The table lists the maximum atomic spin moments of 12 crystals of space group P-3m1, calculated with PBEsol in VASP. The column of mean atomic mass is derived from the formula alone. Calculations of this kind do not establish whether all of these crystals can be synthesised, and some exist only on paper.

```
crystal      mean atomic mass (u)  max. spin moment of an atom (μB)
Ce2O3                        65.6                             0.888
Co3Pd2                       77.9                             1.794
MnZnS2                       46.1                             4.168
LaCeCu2Sn2                  107.3                             0.616
CoRu                         80.0                             1.385
Ga2Ni9Ge                     61.7                             0.197
Ba2MnCoO6                    48.5                             2.146
Mn3Ga2Co6Si                  57.2                             2.739
CrCoTe2                      91.5                             3.193
Pr2CN2O2                     50.5                             1.873
SrEuAg2As2                  100.9                             6.579
CoCuPd                       76.3                             1.733
```

With 6.579 μB, SrEuAg2As2 shows the largest maximum atomic spin moment. Ga2Ni9Ge shows the smallest, with 0.197 μB. The mean atomic mass and the maximum atomic spin moment show no clear relation in this table.